For this report I calculated the density of states near the Fermi level, outward shift of the neighbours and maximum shift of a host atom of 18 point defects in crystals that contain silicon with PBEsol, using the unnamed plane-wave code, and the results are collected in the table.

```
crystal,crystal structure,defect,DOS within 0.4 eV of the Fermi level (states/eV per atom),mean outward shift of neighbours (Å),max. shift of a host atom (Å)
Si9GeC4,Cm,"C vacancy (site 4 of 4), cell of 41 atoms",0.16,-0.214,1.37
ThCoSi3,I4mm,"Th-on-Co antisite, cell of 25 atoms",0.56,0.324,1.01
Si2GeC,P-4m2,"Si-on-C antisite, cell of 32 atoms",0.18,0.343,0.34
HfTiSi4,F222,"Si vacancy (14-fold site), cell of 35 atoms",0.41,-0.028,0.28
TiVSi2Ge2,F222,"Ge vacancy, cell of 35 atoms",0.43,-0.077,0.27
CoNiSiGe,Pmn2_1,"Si-on-Ni antisite, cell of 32 atoms",0.36,0.027,0.25
Ni7PdSi4Ge4,Pm,"Pd-on-Ge antisite (next to 6 Ni and 2 Si), cell of 32 atoms",0.33,0.072,0.22
CoPt3Si2Ge2,Pm,"Co-on-Si antisite (6-fold site), cell of 32 atoms",0.39,0.075,0.21
TiWSi3C5,P3m1,"C vacancy (next to 1 Si and 3 Ti), cell of 39 atoms",0.35,-0.091,0.18
W4Si7Ge,Amm2,"W vacancy (next to 3 Ge and 7 Si), cell of 35 atoms",0.14,-0.041,0.17
Ti4Si3Ge,P2/m,"Ti-on-Si antisite (site 2 of 3), cell of 32 atoms",0.69,-0.003,0.17
VCoNiSi3,R3m,"V vacancy (4-fold site), cell of 35 atoms",0.34,0.079,0.14
RuSi,CsCl type,"Ru vacancy, cell of 31 atoms",0.21,-0.113,0.11
Co7RuSi8,R3,"Co vacancy (site 2 of 3), cell of 31 atoms",0.47,-0.035,0.09
NbPt2Si3,Pmc2_1,"Si vacancy (next to 1 Nb, 5 Pt and 2 Si), cell of 23 atoms",0.45,-0.004,0.09
Mn3Ni2Si,Fd-3m,"Si-on-Ni antisite, cell of 24 atoms",0.81,-0.008,0.08
CoNi3Si8,Cmmm,"Si vacancy (next to 4 Ni), cell of 23 atoms",0.26,0.033,0.06
Ti2CoNi2Si4,P3m1,"Ni-on-Co antisite, cell of 36 atoms",0.29,0.027,0.04
```

I could not find any clear relation between the outward shift of the neighbours and the density of states near the Fermi level in this table. At the top of the range for outward shift of the neighbours is the Si-on-C antisite in Si2GeC with 0.343 Å, and at the bottom is the C vacancy in Si9GeC4 with −0.214 Å.